The following table covers 16 point defects in crystals that contain arsenic and gives their defect formation energy and maximum shift of a host atom as calculated with SevenNet-l3i5 in SevenNet.

| crystal | crystal structure | defect | defect formation energy (eV) | max. shift of a host atom (Å) |
|---|---|---|---|---|
| Nb2AsP | Imm2 | Nb vacancy (next to 2 As and 4 P), −0.75% biaxial strain in the (001) plane, cell of 35 atoms | 2.4 | 0.114 |
| AlGa4As5 | R3m | Ga vacancy (site 4 of 4), cell of 39 atoms | 2.1 | 0.257 |
| TaNb5As6 | P-6m2 | Nb vacancy (site 2 of 3), cell of 35 atoms | 2.2 | 0.067 |
| In2SbAs | P3m1 | Sb-on-In antisite (next to 1 As and 3 Sb), cell of 36 atoms | 1.2 | 0.253 |
| BiSbAs2O10 | P-1 | Sb-on-As antisite, cell of 28 atoms | 0.4 | 0.220 |
| AlGaIn4As6 | Cm | As vacancy (site 3 of 4), cell of 35 atoms | 1.9 | 0.656 |
| Sr2TlAsI2 | P-6m2 | As vacancy, +0.75% biaxial strain in the (0001) plane, cell of 23 atoms | 1.4 | 0.742 |
| Al2Ga3In2As7 | Cm | As vacancy (next to 3 Al and 1 In), cell of 27 atoms | 3.0 | 1.312 |
| GaAl3As4 | Amm2 | Al-on-As antisite (next to 4 Al), cell of 32 atoms | 2.9 | 0.124 |
| TaNb5AsP5 | Cm | P interstitial, cell of 37 atoms | 2.4 | 1.905 |
| MnPdAs | P-62m | As vacancy (next to 3 Mn and 6 Pd), cell of 26 atoms | 0.0 | 0.130 |
| NiAs | NiAs type | As-on-Ni antisite, cell of 32 atoms | 2.0 | 0.184 |
| AlGa2SbAs2 | Imm2 | Ga vacancy (next to 4 As), cell of 29 atoms | 1.9 | 0.218 |
| B2AsP | P-4m2 | B vacancy, cell of 31 atoms | 1.5 | 0.094 |
| Ga2InSb2As | P3m1 | As-on-Ga antisite (next to 4 Sb), cell of 24 atoms | 1.1 | 0.171 |
| AlGa2As3 | Cmc2_1 | Ga-on-Al antisite, cell of 24 atoms | 0.3 | 0.011 |

At 3.0 eV, the defect formation energy of the As vacancy in Al2Ga3In2As7 is the highest in the set. The As vacancy in MnPdAs has the lowest, 0.0 eV. The table shows no clear relation between the defect formation energy and the maximum shift of a host atom. Averaged over the 3 crystals that contain niobium, the defect formation energy is 2.3 eV. The other crystals average 1.5 eV.